Each of the 8 crystals that contain zinc in the table was calculated with PBE+D3 in SIESTA 5.4.2, and the columns give the band gap, Poisson's ratio and mean nearest-neighbour distance that came out.

| crystal | band gap (eV) | Poisson's ratio | mean nearest-neighbour distance (Å) |
|---|---|---|---|
| Zn3CdSe4 (P3m1) | 1.00 | 0.355 | 2.493 |
| K4ZnAsP (R3m) | 0.89 | 0.311 | 2.861 |
| ZnCdSeS (P3m1) | 0.81 | 0.368 | 2.445 |
| Zn3CdO4 (P3m1) | 0.28 | 0.381 | 2.007 |
| ZnSnAs2 (I-42d) | 0.00 | 0.274 | 2.516 |
| Ba2ZnHgO4 (P4/mmm) | 0.00 | 0.358 | 2.187 |
| ZnCu2GeTe4 (I-42m) | 0.00 | 0.342 | 2.584 |
| ZnCu2GeSe4 (I-42m) | 0.00 | 0.349 | 2.414 |

- Zn3CdO4 has the highest Poisson's ratio in the table, at 0.381, and ZnSnAs2 has the lowest Poisson's ratio, at 0.274.
- Crystals with a larger mean nearest-neighbour distance tend to have a lower Poisson's ratio, though this is not a strict rule.
- An example that breaks the trend is Zn3CdSe4, which has a larger mean nearest-neighbour distance than ZnCu2GeSe4 (2.493 Å and 2.414 Å) but a Poisson's ratio that is higher (0.355 and 0.349).

With PBE+D3, calculated band gaps usually come out smaller than those found by measurement.